What follows is a table of 8 crystals of space group P4/mmm. For each, the elastic constant C33, mean nearest-neighbour distance and Poisson's ratio come from calculations with SevenNet-l3i5, carried out in SevenNet 0.13.0.

```
crystal    C33 (GPa)  mean nearest-neighbour distance (Å)  Poisson's ratio
Sr6SiGeO2      74.13                               2.7473            0.249
BaMg4Si3       77.45                               2.7842            0.308
GaInS2        110.78                               2.7312            0.330
GePbSeS       140.71                               2.9314            0.271
TaCo2Ru       245.82                               2.6512            0.403
Ta2CuPt       259.96                               2.7029            0.411
BaSrZr2O6     301.47                               2.2785            0.261
NaTi2BiO6     307.83                               2.0958            0.316
```

The largest mean nearest-neighbour distance belongs to GePbSeS (2.9314 Å), while NaTi2BiO6 has the smallest (2.0958 Å). The mean nearest-neighbour distance and the elastic constant C33 are broadly linked in an inverse way, in that crystals with a larger mean nearest-neighbour distance mostly show a lower elastic constant C33. One exception is GePbSeS. Its mean nearest-neighbour distance of 2.9314 Å is larger than the 2.7473 Å of Sr6SiGeO2, but its elastic constant C33, at 140.71 GPa, is higher than that of Sr6SiGeO2, at 74.13 GPa. Although GaInS2 and Ta2CuPt share almost the same mean nearest-neighbour distance, 2.7312 Å and 2.7029 Å, the elastic constant C33 of GaInS2 is 110.78 GPa and that of Ta2CuPt is 259.96 GPa.